Using VASP 6.6.1 with PBE+rVV10L, we calculated the ionisation energy, electron affinity and band gap for 7 films with (110) faces. The table shows what came out. The crystal structures had been relaxed with PBE before these calculations.

| crystal | crystal structure | film | ionisation energy (eV) | electron affinity (eV) | band gap (eV) |
|---|---|---|---|---|---|
| TiSnS4(110) | Imma | 10.2 Å | 6.287 | 5.4 | 0.86 |
| GaSb(110) | zinc blende | 4.4 Å | 4.835 | 3.9 | 0.89 |
| K2IBr(110) | P4/mmm | 11.9 Å | 5.257 | 2.1 | 3.20 |
| NaCl(110) | rock salt | 18.1 Å | 6.272 | 2.0 | 4.23 |
| NaLaO2(110) | I4_1/amd | 8.5 Å | 3.432 | 1.8 | 1.61 |
| CsI(110) | CsCl type | 13.2 Å | 4.966 | 1.7 | 3.25 |
| BaSrO2(110) | P4/mmm | 5.4 Å | 2.905 | 1.4 | 1.53 |

The ionisation energy spans from 2.905 eV for BaSrO2(110) to 6.287 eV for TiSnS4(110). As a rule of thumb for this table, the electron affinity is larger in crystals whose ionisation energy is higher. The tendency does not hold everywhere. Compare NaCl(110) and GaSb(110): the ionisation energy is 6.272 eV for NaCl(110) and 4.835 eV for GaSb(110), while the electron affinity is 2.0 eV for NaCl(110) and 3.9 eV for GaSb(110), so the electron affinity of NaCl(110) is smaller. The ionisation energy is almost identical for TiSnS4(110) and NaCl(110), 6.287 eV against 6.272 eV, yet their electron affinities differ clearly, 5.4 eV against 2.0 eV.